# Computed electron affinity, ionisation energy and minimum direct gap of sheets that contain selenium

For 10 sheets that contain selenium I computed electron affinity, ionisation energy and minimum direct gap at the HSE06@PBE level in GPAW 26.7.0. The table gives the values. For the structures, I used those obtained earlier by relaxation with r2SCAN+D3(BJ).

| crystal | form | electron affinity (eV) | ionisation energy (eV) | minimum direct gap (eV) |
|---|---|---|---|---|
| ZrHf3Se8 | single layer | 4.63 | 6.0 | 1.427 |
| MoSe2 | 5 layers | 3.72 | 5.1 | 1.874 |
| Zr2HfSe6 | 2 layers | 4.70 | 6.0 | 2.067 |
| ZrHf2Se2S4 | single layer | 4.68 | 6.5 | 1.975 |
| ZrHfSe4 | single layer | 4.68 | 6.0 | 1.410 |
| BiSbTeSe2 | single layer | 4.48 | 5.8 | 1.576 |
| ZrHf2Se6 | single layer | 4.61 | 6.0 | 1.564 |
| ZrHf4Se10 | 2 layers | 4.65 | 6.0 | 1.823 |
| HfSe2 | 3 layers | 4.66 | 6.0 | 2.391 |
| ZrHf3Se3S5 | single layer | 4.79 | 6.4 | 1.738 |

Sorting by electron affinity shows a tendency: the crystals with a larger electron affinity mostly have a higher ionisation energy. An exception is Zr2HfSe6: its electron affinity (4.70 eV) is larger than that of ZrHf2Se2S4 (4.68 eV), yet its ionisation energy (6.0 eV) is lower than that of ZrHf2Se2S4 (6.5 eV). For the 7 crystals that contain zirconium, the electron affinity averages 4.68 eV. For all other crystals in the table it averages 4.29 eV.